Crystals of two elements: longitudinal speed of sound and transverse speed of sound

Using Quantum ESPRESSO 7.5 with PBEsol, we calculated the longitudinal speed of sound and transverse speed of sound for 13 crystals of two elements. The table shows what came out.

| crystal | structure | longitudinal speed of sound (km/s) | transverse speed of sound (km/s) |
|---|---|---|---|
| AlN | R3m | 10.55 | 6.07 |
| Rh3Ir | Cu3Au type | 6.16 | 3.55 |
| Si3Sn | P-4m2 | 6.14 | 3.55 |
| CaZn5 | P6/mmm | 4.79 | 2.82 |
| YRh2 | cubic Laves | 5.35 | 2.77 |
| NbIr | P4/mmm | 5.36 | 2.77 |
| CuIr3 | Cu3Au type | 5.03 | 2.59 |
| BeCl2 | P3_121 | 4.36 | 2.58 |
| AlPt | P2_13 | 4.94 | 2.52 |
| K2Te | antifluorite | 3.04 | 1.64 |
| CdO | zinc blende | 4.39 | 1.55 |
| LiCd3 | Cu3Au type | 3.14 | 1.51 |
| NiCu2 | fluorite | 4.33 | 0.95 |

- The highest transverse speed of sound belongs to AlN (6.07 km/s). The lowest transverse speed of sound belongs to NiCu2 (0.95 km/s).
- On the whole, the transverse speed of sound goes up with the longitudinal speed of sound: where the longitudinal speed of sound is higher, the transverse speed of sound tends to be higher too.
- Not every pair fits. CuIr3 has a longitudinal speed of sound of 5.03 km/s and CaZn5 one of 4.79 km/s, so the longitudinal speed of sound of CuIr3 is higher, but the transverse speed of sound of CuIr3 is lower: 2.59 km/s, compared with 2.82 km/s for CaZn5.
- A similar exception appears for NiCu2 and K2Te. Here the longitudinal speed of sound of NiCu2 is higher, 4.33 km/s against 3.04 km/s for K2Te, but the transverse speed of sound of NiCu2 is lower: 0.95 km/s compared with 1.64 km/s.